Table of maximum zone-centre phonon frequency without LO shift and minimum optical phonon frequency for crystals of three elements

The table lists the maximum zone-centre phonon frequency without LO shift and minimum optical phonon frequency of 10 crystals of three elements, calculated with PET-OMat-S in UPET. The mean atomic mass is determined by the formula and is independent of the calculations.

| crystal | mean atomic mass (u) | max. phonon at Γ, no LO shift (cm⁻¹) | min. optical phonon at Γ (cm⁻¹) |
|---|---|---|---|
| NbVN2 (P-6) | 42.97 | 661.1 | 235 |
| ZrSO (P4/nmm) | 46.43 | 542.2 | 153 |
| ScAl2N3 (P3m1) | 23.49 | 755.4 | 134 |
| NaNO2 (Imm2) | 17.25 | 1306.8 | 122 |
| NaAgO2 (C2/m) | 40.71 | 554.3 | 117 |
| MnNi6Pt (P4/mmm) | 75.27 | 272.0 | 117 |
| Ba3SeS2 (P-3m1) | 92.51 | 223.4 | 59 |
| Mg3CdTe4 (Cm) | 86.97 | 267.5 | 34 |
| Cu5AuCl6 (R3) | 60.62 | 267.4 | −43 |
| NiCuF4 (Cmmm) | 33.04 | 482.1 | −206 |

Among the crystals listed, NaNO2 has the highest maximum zone-centre phonon frequency without LO shift, at 1306.8 cm⁻¹, and Ba3SeS2 the lowest maximum zone-centre phonon frequency without LO shift, at 223.4 cm⁻¹. In most pairs of crystals, the one whose maximum zone-centre phonon frequency without LO shift is higher has the lower mean atomic mass. One departure from the trend concerns NbVN2 and NiCuF4. The maximum zone-centre phonon frequency without LO shift is 661.1 cm⁻¹ for NbVN2 and 482.1 cm⁻¹ for NiCuF4, while the mean atomic mass is 42.97 u and 33.04 u respectively, so the mean atomic mass of NbVN2 is higher. Averaged over the 3 crystals that contain nitrogen, the maximum zone-centre phonon frequency without LO shift is 907.8 cm⁻¹, compared with 372.7 cm⁻¹ for the remaining entries. In the table, negative phonon frequencies denote imaginary frequencies, which indicate that the structure is not stable in this form.